Consider the following 15 crystals of space group R-3m that contain cobalt. Their density and elastic constant C11 were calculated using UPET at the PET-OMat-S level, and the results are given in the table.

```
crystal     density (g/cm³)  C11 (GPa)
CaCoF6                  3.7      24.49
SrCoF6                  4.2      58.88
BaCoF6                  4.5      66.61
Al4CoRh                 4.7     163.98
Co4NiSi10               5.0     263.79
Al3Co2Ni2               6.1     210.20
CoNiSi2Ge2              6.3     194.74
Co3Pt2Si10              6.6     215.36
Al2Co2Ag                6.7     182.28
AlCoCu2                 7.1     204.00
Ti3Co4Ag                7.7     251.18
In2Co3                  8.7     162.13
Ti3Co4Pt                9.2     288.41
Co2Ni2Ag                9.3     292.42
CoCuW4                 14.7     264.01
```

Crystals with a higher elastic constant C11 tend, on the whole, to have a higher density as well. Compare Co4NiSi10 with In2Co3. The elastic constant C11 of Co4NiSi10 is higher (263.79 GPa against 162.13 GPa), while its density is lower (5.0 g/cm³ against 8.7 g/cm³). Consider the crystals that differ only in one element taken from the same group: CaCoF6 3.7 g/cm³, SrCoF6 4.2 g/cm³, BaCoF6 4.5 g/cm³. The density rises at each step down the group.